## Calculated electron affinity, ionisation energy and mean nearest-neighbour distance of sheets that contain hafnium

Listed below are 8 sheets that contain hafnium with their electron affinity, ionisation energy and mean nearest-neighbour distance. All values were computed with WC using SIESTA 5.4.2.

\begin{tabular}{lrrr}
\hline
crystal & electron affinity (eV) & ionisation energy (eV) & mean nearest-neighbour distance (Å) \\
\hline
ZrHf2S6 & 5.3 & 6.383 & 2.5368 \\
ZrHfSn2S8 & 5.4 & 6.630 & 2.5395 \\
HfSe3 & 5.2 & 5.316 & 2.5685 \\
HfSn3S8 & 6.0 & 6.621 & 2.5753 \\
ZrHfSe2S2 & 5.3 & 5.745 & 2.5848 \\
HfSe2 & 5.0 & 5.589 & 2.6653 \\
ZrHf2Se6 & 5.2 & 5.692 & 2.6718 \\
ZrHfSn2Se8 & 5.4 & 5.977 & 2.6762 \\
\hline
\end{tabular}

ZrHfSn2S8 has the highest ionisation energy in the table, 6.630 eV. The lowest is that of HfSe3, 5.316 eV. The table shows a broad positive relation between electron affinity and ionisation energy: a larger electron affinity usually accompanies a higher ionisation energy. Counter to this, HfSe3 combines a larger electron affinity than HfSe2 (5.2 eV against 5.0 eV) with a lower ionisation energy (5.316 eV against 5.589 eV). For the 5 members that contain selenium, the mean ionisation energy is 5.664 eV. For all other members it is 6.545 eV.